## Mean nearest-neighbour distance, energy above the bulk and ionisation energy computed for sheets that contain tellurium

For 6 sheets that contain tellurium, mean nearest-neighbour distance, energy above the bulk and ionisation energy were calculated with PBE+D3(BJ) using VASP. The results are given below.

```
crystal,form,mean nearest-neighbour distance (Å),energy above the bulk (J/m²),ionisation energy (eV)
Bi2Sb4Te9,2 layers,3.0340,0.459,4.76
BiSb5Te9,2 layers,3.0279,0.461,4.69
InTe,single layer,2.8248,0.298,5.46
Hf3Te2SeS3,single layer,2.6284,0.409,4.86
Ga5InTe6,2 layers,2.5918,0.319,4.89
Re3Te2Se2Br,2 layers,2.5711,0.423,5.72
```

Mean nearest-neighbour distance ranges from 2.5711 Å for Re3Te2Se2Br to 3.0340 Å for Bi2Sb4Te9. On the whole, ionisation energy decreases as mean nearest-neighbour distance increases. Entries with a larger mean nearest-neighbour distance mostly show a lower ionisation energy. The tendency does not hold for Bi2Sb4Te9 compared with BiSb5Te9. Although the mean nearest-neighbour distance of Bi2Sb4Te9 is larger (3.0340 Å against 3.0279 Å), its ionisation energy, 4.76 eV, is higher than the 4.69 eV of BiSb5Te9.